## Computed density of states near the Fermi level, minimum optical phonon frequency, bulk modulus and Young's modulus for crystals that contain titanium

For 15 crystals that contain titanium, the density of states near the Fermi level, minimum optical phonon frequency, bulk modulus and Young's modulus were calculated with LDA using CP2K 2026.2 and are given below.

```
crystal                   DOS within 0.2 eV of the Fermi level (states/eV per atom)  min. optical phonon at Γ (cm⁻¹)  bulk modulus (GPa)  Young's modulus (GPa)
TiSnSe4 (P2/m)                                                                 0.30                               52                  41                  48.39
TiSnSe2S2 (C2/m)                                                               0.30                              −38                  42                  53.14
TiSnSe2S2 (P2/m)                                                               0.26                               49                  45                  55.53
TiSnSe4 (P-3m1)                                                                0.23                               26                  41                  56.78
Ti2Se3S (P3m1)                                                                 0.30                               37                  47                  78.76
ZrTiPTe2 (R3m)                                                                 0.43                               77                  54                  83.87
Ti2SeS3 (P3m1)                                                                 0.24                               44                  50                  86.55
TiMoS4 (Cm)                                                                    0.58                              146                  68                  93.82
Ti3Hg (Cu3Au type)                                                             1.18                              144                 140                 143.01
YTiO3 (cubic perovskite)                                                       0.34                             −113                 226                 196.56
TiAl3N4 (P-43m)                                                                0.47                              229                 201                 248.74
Ti3CdC (Pm-3m)                                                                 0.68                              164                 171                 274.90
ZrTiN (Pmn2_1)                                                                 0.51                               61                 211                 278.89
Ti2CO (R-3m)                                                                   0.40                              254                 266                 403.47
TiVCN (P4/mmm)                                                                 0.51                              266                 328                 547.29
```

At the extremes of minimum optical phonon frequency lie TiVCN, with 266 cm⁻¹, and YTiO3, with −113 cm⁻¹. A higher minimum optical phonon frequency mostly goes with a higher density of states near the Fermi level. TiSnSe2S2 (P2/m) departs from this trend: its minimum optical phonon frequency of 49 cm⁻¹ exceeds the −113 cm⁻¹ of YTiO3, yet its density of states near the Fermi level of 0.26 states/eV per atom is lower than the 0.34 states/eV per atom of YTiO3. With similar minimum optical phonon frequencies of 146 cm⁻¹ and 144 cm⁻¹, TiMoS4 and Ti3Hg still differ markedly in density of states near the Fermi level: 0.58 states/eV per atom against 1.18 states/eV per atom. Where the tabulated phonon frequency is negative, it stands for an imaginary frequency. This signals that the structure cannot remain stable in this form.